The table holds calculated refractive index and birefringence. It covers 6 crystals with the rutile structure. The calculations used LDA in VASP.

| crystal | long-wavelength refractive index | birefringence, extraordinary less ordinary index |
|---|---|---|
| TiO2 | 2.833 | 0.2413 |
| ZrO2 | 2.269 | 0.1375 |
| HfO2 | 2.181 | 0.1339 |
| MgC2 | 2.074 | −0.1710 |
| SiO2 | 1.850 | 0.0485 |
| MgF2 | 1.419 | 0.0116 |

As a rule, the refractive index is higher where the birefringence is higher. The rule is not strict. Compare SiO2 and MgC2. The birefringence of SiO2 is higher: 0.0485 against -0.1710. But its refractive index is lower: 1.850 against 2.074.